### Results for bismuth-doped crystals: change in volume per atom, distance to the site's neighbours and maximum atomic spin moment

For 13 bismuth-doped crystals, the change in volume per atom, distance to the site's neighbours and maximum atomic spin moment were calculated with PBEsol in VASP 6.6.1. The results are given below.

| crystal | crystal structure | defect | change in volume (%) | mean distance to neighbours (Å) | max. spin moment of an atom (μB) |
|---|---|---|---|---|---|
| MgZnSn2O6 | R3 | Bi-doped, cell of 40 atoms | 1.47 | 2.24 | 0.2 |
| Si2SnO6 | C2 | Bi-doped, cell of 36 atoms | 1.30 | 2.11 | 0.2 |
| MgTiB2O6 | R-3 | Bi-doped, cell of 40 atoms | 4.40 | 2.21 | 0.2 |
| Sr2TiO4 | I4/mmm | Bi-doped, cell of 35 atoms | 4.93 | 2.15 | 0.2 |
| BeCd2HgSe4 | Pmm2 | Bi-doped, cell of 32 atoms | 1.66 | 2.69 | 0.3 |
| ZnAlGaS4 | I-4 | Bi-doped, cell of 35 atoms | 4.61 | 2.74 | 0.3 |
| Zn3SeS2 | R3 | Bi-doped, cell of 24 atoms | 4.73 | 2.81 | 0.3 |
| Al2Fe3Si3 | P-1 | Bi-doped, cell of 32 atoms | 4.20 | 2.67 | 0.4 |
| Ti3VO8 | Cmmm | Bi-doped, cell of 24 atoms | 6.60 | 2.25 | 0.9 |
| Ti3CrN4 | Pm-3m | Bi-doped, cell of 32 atoms | 5.32 | 2.27 | 2.1 |
| Cr2CuSe4 | spinel | Bi-doped, cell of 28 atoms | 6.45 | 2.70 | 2.9 |
| MnCo2Sn | Heusler | Bi-doped, cell of 32 atoms | 1.01 | 2.59 | 3.2 |
| Mn2CoNiSb2 | R3m | Bi-doped, cell of 24 atoms | 1.09 | 2.56 | 3.4 |

The largest and smallest values of change in volume per atom are found for Bi-doped Ti3VO8 (6.60 %) and Bi-doped MnCo2Sn (1.01 %) respectively. Knowing the distance to the site's neighbours of a crystal here says little about its change in volume per atom. For Bi-doped BeCd2HgSe4 and Bi-doped Al2Fe3Si3, the distance to the site's neighbours hardly differs (2.69 Å against 2.67 Å), whereas the change in volume per atom differs markedly (1.66 % against 4.20 %).